## Crystals that contain aluminium compared by elastic constant C33 and linear thermal expansion coefficient at 300 K

Calculations with PET-OMAD-S in UPET supplied the elastic constant C33 and linear thermal expansion coefficient at 300 K shown for the 10 crystals that contain aluminium in this table.

```
crystal,structure,C33 (GPa),linear thermal expansion at 300 K (×10⁻⁶/K)
SrAl2H2,P-3m1,45.8,22.64
SrAlGeH,P3m1,59.1,17.89
AlGa2As3,I-4m2,97.2,5.45
AlInSbP,P3m1,114.8,5.02
AlGa3P4,P3m1,165.1,5.13
AlBAs2,R3m,206.9,4.89
ScAl2N3,I-4m2,229.9,3.67
Al3NiRhRu,P4mm,322.7,9.59
Al2PN,R-3m,336.1,12.19
TiAlN2,P4/mmm,391.0,5.52
```

No crystal here exceeds SrAl2H2 in linear thermal expansion coefficient at 300 K, and none falls below ScAl2N3, whose value of 3.67 ×10⁻⁶/K compares with 22.64 ×10⁻⁶/K for SrAl2H2. Across these crystals, knowing the elastic constant C33 says little about the linear thermal expansion coefficient at 300 K. These results say nothing about whether each crystal can be made, and some of the structures exist only on paper.